# Crystals of three elements: net spin moments per atom

This entry holds the net spin moments per atom of 8 crystals of three elements, as calculated with PBEsol+U in Quantum ESPRESSO 7.5. All structures had first been relaxed using PBEsol. The mean atomic mass is fixed by the formula and is not an output of the calculations.

```
crystal          mean atomic mass (u)  net moment per atom (μB)
Rb2MnTe2 (Ibam)                 96.21                      1.00
CrAuS2 (R-3m)                   78.27                      0.00
CrAgS2 (P-3m1)                  56.00                      0.75
BaMnO3 (P6_3mc)                 48.05                      0.60
ZrVS4 (Pc)                      45.07                      0.18
CrCuS2 (R-3m)                   44.92                      0.00
NaCrS2 (P-3m1)                  34.78                      0.75
LiCrS2 (P-3m1)                  30.76                      0.75
```

There is no clear link between mean atomic mass and net spin moment per atom in this set.